### Crystals that contain aluminium: longitudinal speed of sound and shear modulus

Shown below are 18 crystals that contain aluminium with their longitudinal speed of sound and shear modulus. All values were calculated with PET-MAD-S 1.6 using UPET.

| crystal | longitudinal speed of sound (km/s) | shear modulus (GPa) |
|---|---|---|
| LiAlPtSn (F-43m) | 3.58 | 12 |
| AlCdAgTe3 (Cm) | 3.43 | 15 |
| ZrAl4Cu (Cmme) | 5.23 | 19 |
| AlIn3SbAsP2 (Ima2) | 4.45 | 27 |
| Al2In8SbAs3P6 (Pm) | 4.59 | 29 |
| Al2SbAs (P3m1) | 5.05 | 32 |
| Al3GaSb2As2 (Cmm2) | 4.85 | 33 |
| Al3InAs4 (P-43m) | 5.11 | 35 |
| Al2AsP (P2_1/m) | 6.49 | 39 |
| AlGa2In3P6 (Cm) | 5.43 | 39 |
| Al5As2P3 (C2) | 6.75 | 44 |
| AlInBAs3 (Cm) | 5.27 | 47 |
| Al4GaP4N (Imm2) | 7.59 | 56 |
| Al3B5As8 (Cm) | 6.14 | 58 |
| TiAl3 (Cu3Au type) | 7.32 | 67 |
| TiAlMo2C2 (P6_3/mmc) | 7.05 | 107 |
| Zr2HfAl2N5 (R-3m) | 7.28 | 136 |
| Al4GaN5 (R-3m) | 10.09 | 189 |

The longitudinal speed of sound generally follows the shear modulus. A higher shear modulus usually comes with a higher longitudinal speed of sound, though not in every case. One counterexample is Al3GaSb2As2, whose shear modulus of 33 GPa is higher than that of ZrAl4Cu (19 GPa), although its longitudinal speed of sound, 4.85 km/s, is lower than the 5.23 km/s of ZrAl4Cu. The 3 crystals that contain nitrogen have a mean longitudinal speed of sound of 8.32 km/s, compared with 5.38 km/s for the others.